### Calculated net spin moments per atom of crystals that contain fluorine

For 13 crystals that contain fluorine, the net spin moments per atom given below were calculated with PBEsol, using SIESTA. Structural relaxation preceded these calculations and was performed with r2SCAN. The column of mean atomic mass depends only on the formula of each crystal, not on the calculations.

```
crystal	structure	net moment per atom (μB)	mean atomic mass (u)
Ba2Fe2Se2OF2	I4/mmm	0.89	66.48
NaVMnF6	P4_2nm	0.78	26.98
VMnCuF6	P4_2nm	0.78	31.49
In2FeF4	I4/mmm	0.57	51.64
CsIn2MoF6	Fm-3m	0.30	57.25
KIn2MoF6	Fm-3m	0.30	47.87
In2NiF4	I4/mmm	0.29	52.05
Mg2ZnCoF8	P-1	0.25	27.08
NiAuF6	P3	0.17	46.21
NiAuF6	P-3	0.13	46.21
NiAuF6	R-3	0.13	46.21
VTlAgF6	F-43m	0.11	53.02
LiMnF3	R-3	0.00	23.77
```

For these crystals, the net spin moment per atom and the mean atomic mass appear unrelated. For the 3 crystals that contain gold, the net spin moment per atom averages 0.14 μB. The remaining crystals average 0.43 μB. The net spin moment per atom ranges from 0.00 μB for LiMnF3 to 0.89 μB for Ba2Fe2Se2OF2.